**Crystals of space group P3m1 and their calculated elastic constant C33 and formation energy**

We consider 7 crystals of space group P3m1. Their elastic constant C33 and formation energy were calculated at the LDA level with CP2K 2026.2 and are listed in the table.

```
crystal     C33 (GPa)  formation energy (eV/atom)
AlGaInN3          381                     -0.8319
Al2GaSbAs2        135                     -0.3061
Zn2TeSe           121                     -0.5193
ScAlP2            108                     -0.7340
AlIn2Sb3           94                     -0.1278
Ge2SnSe3           58                     -0.2691
ZrPCl              43                     -1.2848
```

The highest formation energy in the table belongs to AlIn2Sb3 (-0.1278 eV/atom), and the lowest to ZrPCl (-1.2848 eV/atom). No systematic connection between the elastic constant C33 and the formation energy is apparent in these results.